Below are minimum optical phonon frequency, maximum zone-centre phonon frequency without LO shift and volume per atom of 7 crystals that contain hafnium, calculated with PBE using Quantum ESPRESSO 7.5.

```
crystal                    min. optical phonon at Γ (cm⁻¹)  max. phonon at Γ, no LO shift (cm⁻¹)  volume per atom (Å³)
ZrHfGe2O6 (P4/mmm)                                    -260                                835.44                  14.0
MgHfO3 (cubic perovskite)                             -253                                636.82                  13.5
HfGeO3 (cubic perovskite)                             -223                                614.74                  13.8
HfS2 (I4_1/amd)                                         39                                329.84                  24.0
HfGeO4 (P-42_1m)                                        96                                782.85                  11.3
Zr3HfO8 (P2)                                           117                                748.86                  12.6
Li2HfN2 (P-3m1)                                        195                                630.33                  10.0
```

HfS2 tops the table in volume per atom with 24.0 Å³, while Li2HfN2 sits at the bottom with 10.0 Å³. The volume per atom and the minimum optical phonon frequency tend to move in opposite directions: larger volume per atom, lower minimum optical phonon frequency. Compare HfS2 and MgHfO3: the volume per atom of HfS2 is larger (24.0 Å³ against 13.5 Å³), while its minimum optical phonon frequency is higher (39 cm⁻¹ against -253 cm⁻¹).

The table reports imaginary frequencies as negative numbers. Seeing one means the structure is not stable in this form.